# Calculated minimum direct gap, shear modulus and bulk modulus of crystals that contain chlorine

The table lists the minimum direct gap, shear modulus and bulk modulus of 8 crystals that contain chlorine, all calculated with PBE+D3(BJ) in SIESTA.

| crystal | structure | minimum direct gap (eV) | shear modulus (GPa) | bulk modulus (GPa) |
|---|---|---|---|---|
| Mg2PCl | R3m | 0.3 | 10.76 | 34 |
| CsSnI2Cl | Pmmm | 1.8 | 7.85 | 20 |
| Rb3BrCl2 | P-6m2 | 4.4 | 6.50 | 16 |
| KCl | rock salt | 5.3 | 11.06 | 22 |
| KSr2AsCl2 | P-6m2 | 0.7 | 14.15 | 29 |
| Cs3BrCl2 | P-6m2 | 4.6 | 5.14 | 14 |
| KPb2PCl2 | P-6m2 | 0.7 | 15.20 | 34 |
| RbLaCl4 | R-3m | 4.1 | 10.13 | 26 |

At the top of the range in minimum direct gap stands KCl with 5.3 eV. At the bottom stands Mg2PCl with 0.3 eV. A larger minimum direct gap usually goes with a lower bulk modulus, although the trend is not strict. Compare KCl with Rb3BrCl2: the minimum direct gap of KCl, 5.3 eV, exceeds that of Rb3BrCl2, 4.4 eV, yet the bulk modulus of KCl, 22 GPa, is higher than the 16 GPa of Rb3BrCl2.